Below you find the maximum shift of a host atom and outward shift of the neighbours for 8 germanium vacancies. The numbers are calculated values. We used SevenNet-0 in SevenNet 0.13.0.

| crystal | crystal structure | defect | max. shift of a host atom (Å) | mean outward shift of neighbours (Å) |
|---|---|---|---|---|
| Si5Ge2 | R-3m | Ge vacancy (next to 1 Ge and 3 Si), cell of 41 atoms | 0.362 | -0.29 |
| SiGe7Sn2 | Cm | Ge vacancy (site 7 of 7), cell of 29 atoms | 0.361 | -0.32 |
| Si5Ge7 | C2 | Ge vacancy (next to 2 Ge and 2 Si), cell of 35 atoms | 0.345 | -0.30 |
| Si3Ge | R3 | Ge vacancy (site 2 of 3), cell of 23 atoms | 0.313 | -0.20 |
| NiPdSiGe | P2_1/m | Ge vacancy, cell of 31 atoms | 0.260 | -0.03 |
| GeO2 | Pa-3 | Ge vacancy, cell of 23 atoms | 0.168 | 0.14 |
| GeI2 | – | Ge vacancy, sheet, cell of 35 atoms | 0.127 | 0.04 |
| Ti2Pt2SiGe | R3m | Ge vacancy, cell of 23 atoms | 0.057 | -0.01 |

Of all crystals here, the Ge vacancy in GeO2 has the largest outward shift of the neighbours: 0.14 Å. The Ge vacancy in SiGe7Sn2 has the smallest outward shift of the neighbours: -0.32 Å. Crystals with a larger maximum shift of a host atom tend to have a smaller outward shift of the neighbours. Take the Ge vacancy in GeO2 and the Ge vacancy in Ti2Pt2SiGe. The maximum shift of a host atom of the Ge vacancy in GeO2 is larger, 0.168 Å against 0.057 Å. But its outward shift of the neighbours is larger, 0.14 Å against -0.01 Å.